This table holds mean nearest-neighbour distance, maximum zone-centre phonon frequency without LO shift and shear modulus for 11 crystals of space group Cm, all calculated in UPET at the PET-OMat-S level.

```
crystal      mean nearest-neighbour distance (Å)  max. phonon at Γ, no LO shift (cm⁻¹)  shear modulus (GPa)
Sc2Nb2AgAu                                  2.97                                269.32                 34.0
Si2Ge7Sn3                                   2.52                                358.93                 33.9
Ga3In3As4P2                                 2.49                                325.10                 31.3
GePb3C2                                     2.41                                451.75                 29.8
FeCoB                                       2.12                                546.61                123.8
MnCoNi2B2                                   2.12                                519.26                 93.0
YSc4Al2N7                                   2.11                                759.99                116.4
ZrCr4Mo3N8                                  2.07                                658.83                176.3
Mn2BiSbO6                                   2.01                                612.16                 35.9
AlGa3In2N6                                  1.98                                692.26                 87.0
Mo3Si3C5                                    1.92                                826.17                101.6
```

Mean nearest-neighbour distance and maximum zone-centre phonon frequency without LO shift tend to move in opposite directions: where mean nearest-neighbour distance is larger, maximum zone-centre phonon frequency without LO shift is usually lower. Compare YSc4Al2N7 and Mn2BiSbO6: mean nearest-neighbour distance is 2.11 Å and 2.01 Å, maximum zone-centre phonon frequency without LO shift is 759.99 cm⁻¹ and 612.16 cm⁻¹. So YSc4Al2N7 has the larger mean nearest-neighbour distance but the higher maximum zone-centre phonon frequency without LO shift. Mean nearest-neighbour distance is largest for Sc2Nb2AgAu, at 2.97 Å, and smallest for Mo3Si3C5, at 1.92 Å. Compare MnCoNi2B2 and YSc4Al2N7: mean nearest-neighbour distance nearly equal at 2.12 Å and 2.11 Å, maximum zone-centre phonon frequency without LO shift well apart at 519.26 cm⁻¹ and 759.99 cm⁻¹.